**Computed lattice parameter a, transverse speed of sound and Poisson's ratio of crystals of space group Fm-3m that contain oxygen**

Calculations with PBE in CP2K 2026.2 gave the lattice parameter a, transverse speed of sound and Poisson's ratio for 8 crystals of space group Fm-3m that contain oxygen, which are tabulated below.

```
crystal,a (Å),transverse speed of sound (km/s),Poisson's ratio
Ca6SnPbO2,9.7805,3.2,0.169
Sr6SnPbO2,10.4596,2.6,0.172
Ca6Ge2SO,10.0550,3.4,0.210
Ba6SnPbO2,11.1473,2.1,0.211
K2TaNbO6,8.0454,4.6,0.229
SrCaSn2O6,8.2065,3.9,0.239
BaSrZr2O6,8.4386,4.0,0.250
LiRePb2O6,8.0270,2.0,0.329
```

The lattice parameter a ranged from 8.0270 Å for LiRePb2O6 to 11.1473 Å for Ba6SnPbO2. The Poisson's ratio tended to fall as the lattice parameter a rose.

Against this tendency, the lattice parameter a of Ba6SnPbO2 (11.1473 Å) exceeded that of Ca6SnPbO2 (9.7805 Å), while the Poisson's ratio of Ba6SnPbO2, at 0.211, was higher than that of Ca6SnPbO2, at 0.169. For K2TaNbO6 and LiRePb2O6, the lattice parameter a was almost equal (8.0454 Å against 8.0270 Å), whereas the Poisson's ratio differed clearly (0.229 against 0.329). Grouping the crystals showed a mean lattice parameter a of 9.8985 Å for the 4 that contain tin, against 8.6415 Å for all others. In the series Ca6SnPbO2 9.7805 Å, Sr6SnPbO2 10.4596 Å, Ba6SnPbO2 11.1473 Å, where only one element changed down its group, the lattice parameter a grew with each step.